### Crystals that contain oxygen: transverse speed of sound and elastic constant C12 from calculation

For each of 14 crystals that contain oxygen, the following table gives the transverse speed of sound and elastic constant C12 as calculated with SevenNet-0 in SevenNet.

| crystal | structure | transverse speed of sound (km/s) | C12 (GPa) |
|---|---|---|---|
| BeMoO4 | I-4 | 3.2 | 48.7 |
| Mg6ZnO7 | I4/mmm | 4.6 | 62.8 |
| LuTaSiGeO8 | I-4m2 | 3.3 | 66.5 |
| AlInCu2O4 | P-3m1 | 2.6 | 84.6 |
| Sr2HfSnO6 | P4/m | 3.5 | 89.4 |
| Sr2TiNbO6 | P4/mmm | 3.9 | 97.5 |
| Mg2Cu3O5 | R3m | 2.2 | 110.6 |
| Ni2O3 | R-3c | 2.2 | 114.6 |
| MgZnCu2O4 | P3m1 | 2.2 | 116.8 |
| CdSnO3 | R32 | 2.6 | 136.3 |
| LaLuGa2O6 | P4/mmm | 2.4 | 142.8 |
| Zr3HfO8 | R-3m | 3.7 | 151.5 |
| ScAlO3 | R3c | 4.9 | 160.8 |
| BaZrAl2O6 | P4/mmm | 4.1 | 179.5 |

On average, crystals that contain copper (3 of them) show a transverse speed of sound of 2.3 km/s, and the others one of 3.5 km/s. Within this set, the elastic constant C12 does not follow the transverse speed of sound in any obvious way.